Debye temperature, elastic constant C12 and elastic constant C33 in crystals of four elements

I ran PET-OMat-S calculations in UPET on 15 crystals of four elements to get their Debye temperature, elastic constant C12 and elastic constant C33. The table gives the results.

| crystal | structure | elastic Debye temperature (K) | C12 (GPa) | C33 (GPa) |
|---|---|---|---|---|
| Ba2MnHgO4 | P4/mmm | 221 | 19.9 | 16.6 |
| Cd2HgSeS2 | P3m1 | 189 | 37.6 | 81.4 |
| In8SbAs2P5 | R3m | 247 | 32.9 | 98.9 |
| Mn6Cd2CN | P4/mmm | 298 | 75.2 | 110.8 |
| ZnSiAsP | R3m | 310 | 66.2 | 140.4 |
| Si3Ge3SnC | R3m | 389 | 50.1 | 156.9 |
| CuAu2Pt3Sn6 | P-3m1 | 169 | 79.5 | 163.3 |
| Hf2CoCuGe2 | R3m | 346 | 84.5 | 232.0 |
| LaVBN | P4/nmm | 464 | 151.6 | 276.0 |
| HfCoNiSi2 | P4/nmm | 434 | 127.0 | 278.9 |
| TaAlCoRu | P4mm | 382 | 164.8 | 301.8 |
| ZrFePdSi2 | I-4m2 | 455 | 130.9 | 302.3 |
| Ti3Al2Mo3C4 | P3m1 | 628 | 82.0 | 331.0 |
| ZrWMoC2 | R3m | 470 | 119.2 | 374.2 |
| ZrTi3NbN5 | I4mm | 705 | 208.3 | 470.7 |

Of all entries, ZrTi3NbN5 comes out with the highest elastic constant C33 (470.7 GPa), while Ba2MnHgO4 has the lowest (16.6 GPa). There is a tendency for the Debye temperature to be higher in crystals whose elastic constant C33 is higher, but it does not hold for every pair. Compare CuAu2Pt3Sn6 with In8SbAs2P5: the first has the higher elastic constant C33 (163.3 GPa against 98.9 GPa) and still the lower Debye temperature (169 K against 247 K).